Calculations with HSE06 in VASP give the band gap, electron affinity and ionisation energy for the 12 films that contain antimony in the table below. The crystal structures used here had been relaxed beforehand with PBE.

```json
[
  {"crystal": "In2BiSb(11-20)", "crystal structure": "R3m", "film": "9.5 Å", "band gap (eV)": 0.8, "electron affinity (eV)": 3.81, "ionisation energy (eV)": 4.63},
  {"crystal": "GaSb(110)", "crystal structure": "zinc blende", "film": "11.0 Å", "band gap (eV)": 1.1, "electron affinity (eV)": 3.82, "ionisation energy (eV)": 4.89},
  {"crystal": "Ga3Sb2As(100)", "crystal structure": "Imm2", "film": "8.6 Å", "band gap (eV)": 1.4, "electron affinity (eV)": 3.70, "ionisation energy (eV)": 5.07},
  {"crystal": "In2SbN(110)", "crystal structure": "–", "film": "9 Å, N at the surface", "band gap (eV)": 0.2, "electron affinity (eV)": 4.99, "ionisation energy (eV)": 5.14},
  {"crystal": "CuSbS2(100)", "crystal structure": "Pnma", "film": "9.2 Å", "band gap (eV)": 1.0, "electron affinity (eV)": 4.17, "ionisation energy (eV)": 5.21},
  {"crystal": "GaInSb2(11-20)", "crystal structure": "R3m", "film": "4.5 Å", "band gap (eV)": 1.6, "electron affinity (eV)": 3.61, "ionisation energy (eV)": 5.24},
  {"crystal": "GaIn2SbP2(11-20)", "crystal structure": "P3m1", "film": "6.4 Å", "band gap (eV)": 1.1, "electron affinity (eV)": 4.34, "ionisation energy (eV)": 5.40},
  {"crystal": "AlGa2SbAs2(010)", "crystal structure": "Cm", "film": "4.2 Å", "band gap (eV)": 2.2, "electron affinity (eV)": 3.41, "ionisation energy (eV)": 5.65},
  {"crystal": "Al4SbAsP2(010)", "crystal structure": "Cm", "film": "10.1 Å", "band gap (eV)": 1.3, "electron affinity (eV)": 4.34, "ionisation energy (eV)": 5.68},
  {"crystal": "BiSbSe3(100)", "crystal structure": "Pnma", "film": "11.6 Å", "band gap (eV)": 1.5, "electron affinity (eV)": 4.25, "ionisation energy (eV)": 5.75},
  {"crystal": "SrSb2O6(11-20)", "crystal structure": "P-31m", "film": "5.4 Å", "band gap (eV)": 3.9, "electron affinity (eV)": 3.95, "ionisation energy (eV)": 7.81},
  {"crystal": "PbSb2O6(11-20)", "crystal structure": "P-31m", "film": "5.4 Å", "band gap (eV)": 3.9, "electron affinity (eV)": 4.05, "ionisation energy (eV)": 7.96}
]
```

As a rule of thumb, a higher ionisation energy goes with a larger band gap in this table, with some exceptions. Al4SbAsP2(010) and GaInSb2(11-20) go against the tendency. Although the ionisation energy of Al4SbAsP2(010) is higher (5.68 eV versus 5.24 eV), its band gap is smaller than that of GaInSb2(11-20) (1.3 eV versus 1.6 eV). Averaged over the 4 crystals that contain indium, the band gap is 0.9 eV, compared with 2.0 eV for the remaining crystals.